**Crystals that contain cadmium: computed band gaps**

Below you will find band gaps of 11 crystals that contain cadmium. The numbers come from r2SCAN calculations run in VASP. All structures used here come from an earlier relaxation with PBEsol. The average atomic mass needs no calculation of this kind, since the formula fixes it.

```
crystal       structure  mean atomic mass (u)  band gap (eV)
Nb2Cd2O7          Fd-3m                 47.51           2.58
Hf2Cd3SnO9         P3m1                 63.79           0.71
CdPbTeSO6            Pm                 57.53           2.70
Cd2Ag2AsPO8        Amm2                 48.17           0.92
MgCdSe2          Pmn2_1                 73.66           1.98
Cd3TeSe2         Cmc2_1                103.80           0.78
Zn2CdTe3          I-4m2                104.33           1.58
Zn3CdTe4           P3m1                102.37           1.52
Cd2Ru2O7          Fd-3m                 49.00           0.00
MgZn2CdGe2O8       Imm2                 38.62           1.80
MgCdO2           P4/mmm                 42.18           1.02
```

There is no obvious pattern connecting mean atomic mass with band gap in the table. Of all the crystals listed, CdPbTeSO6 has the largest band gap (2.70 eV) and Cd2Ru2O7 the smallest (0.00 eV).